# Calculated volume per atom and band gap for crystals of space group Imma that contain germanium

I ran PBEsol calculations in VASP for 15 crystals of space group Imma that contain germanium, and the table collects the resulting volume per atom and band gap. It is worth remembering that a calculation of this type cannot say whether a crystal can be made. Some of the ones listed here exist only on paper.

| crystal | volume per atom (Å³) | band gap (eV) |
|---|---|---|
| SiGeC | 14.7 | 0.00 |
| MoGeS4 | 19.4 | 0.00 |
| SiGeSn | 25.4 | 0.00 |
| AlCoGe | 14.4 | 0.00 |
| SiGePb | 27.1 | 0.00 |
| Ge4C | 18.4 | 0.00 |
| Ge2C | 15.0 | 0.00 |
| SiGe2 | 21.8 | 0.33 |
| Si2Ge | 20.9 | 0.36 |
| ZnGeSnO4 | 12.8 | 0.52 |
| Ge2SnN4 | 11.0 | 0.74 |
| BaGe2SnO7 | 11.8 | 0.88 |
| Si2GeN4 | 8.8 | 1.84 |
| BaHfGe2O7 | 11.7 | 2.15 |
| BaZrGe2O7 | 11.7 | 2.19 |

- Averaged over the 3 entries that contain barium, the band gap is 1.74 eV, compared with 0.32 eV for the remaining ones.
- If you compare band gaps and volumes per atom, the crystals with the larger band gaps mostly have the smaller volumes per atom.
- The trend does not hold everywhere. Si2Ge has a larger band gap than AlCoGe (0.36 eV vs. 0.00 eV), and still its volume per atom (20.9 Å³) is larger than that of AlCoGe (14.4 Å³).
- Another exception shows up when SiGe2 is compared with SiGeC. The band gap of SiGe2 is larger, 0.33 eV against 0.00 eV, yet its volume per atom is larger: 21.8 Å³ for SiGe2 and 14.7 Å³ for SiGeC.